For 12 crystals that contain arsenic I ran HSE06 calculations in PySCF. The table gives the resulting minimum direct gaps. The structures were relaxed beforehand with PBEsol. The mean atomic mass is not a calculated result. It follows from the formula.

```
crystal    structure  mean atomic mass (u)  minimum direct gap (eV)
ZnSnAs2        I-42d                    83                    0.591
Ga4SbAs3       P-43m                    78                    0.684
Ga2InAs3        Imm2                    80                    0.718
Ag2PbAsI        P3m1                   125                    1.032
KZnAs       P6_3/mmc                    60                    1.171
Al4Sb2AsP         Pm                    57                    1.299
Ga3AlAs4        Amm2                    67                    1.350
ZnSiAs2        I-42d                    61                    1.793
B4SbAs3        P-43m                    49                    1.824
RbCaAs        P4/nmm                    67                    2.395
AlAs        wurtzite                    51                    2.507
Al2AsP          P3m1                    40                    2.711
```

- Crystals with a larger minimum direct gap mostly have a lower mean atomic mass.
- RbCaAs and Al4Sb2AsP go against this. RbCaAs has the larger minimum direct gap (2.395 eV against 1.299 eV), yet its mean atomic mass is higher: 67 u against 57 u.
- Al2AsP has the largest minimum direct gap in the table, 2.711 eV. ZnSnAs2 has the smallest, 0.591 eV.